The rows hold 9 films that contain gallium. Their electron affinity, ionisation energy and minimum direct gap are calculated values, obtained with PBE+D3(BJ) in SIESTA. PBE was used for the relaxation that preceded these calculations.

| crystal | crystal structure | film | electron affinity (eV) | ionisation energy (eV) | minimum direct gap (eV) |
|---|---|---|---|---|---|
| Ga2O3(110) | C2/m | 9.0 Å | 5.0 | 6.768 | 1.81 |
| AlGaPN(11-20) | R3m | 5.3 Å | 4.5 | 5.149 | 0.79 |
| Ga2InN3(010) | Cm | 10.0 Å | 4.3 | 5.157 | 0.96 |
| Ga2S3(010) | Cc | 9.8 Å | 4.2 | 6.074 | 1.88 |
| Ga3AlAs4(010) | Cm | 10.2 Å | 4.0 | 4.931 | 1.06 |
| GaInS3(010) | Cm | 5.8 Å | 4.0 | 5.959 | 1.98 |
| Al2Ga3As4P(11-20) | R3m | 8.1 Å | 3.9 | 5.132 | 1.59 |
| Al2Ga3As5(11-20) | R3m | 8.1 Å | 3.9 | 5.016 | 1.54 |
| Ca4LiGaAs4(010) | Cm | 6.4 Å | 2.8 | 3.215 | 0.50 |

The largest electron affinity belongs to Ga2O3(110) (5.0 eV), and the smallest electron affinity to Ca4LiGaAs4(010) (2.8 eV). Electron affinity and ionisation energy go together, as a rule. A larger electron affinity mostly comes with a higher ionisation energy. Compare AlGaPN(11-20) with Ga2S3(010). The electron affinity is 4.5 eV for AlGaPN(11-20) and 4.2 eV for Ga2S3(010). The ionisation energy is 5.149 eV and 6.074 eV. So AlGaPN(11-20) has the larger electron affinity and yet the lower ionisation energy. Split the table. The 4 crystals that contain arsenic average 3.6 eV in electron affinity, the remaining ones 4.4 eV.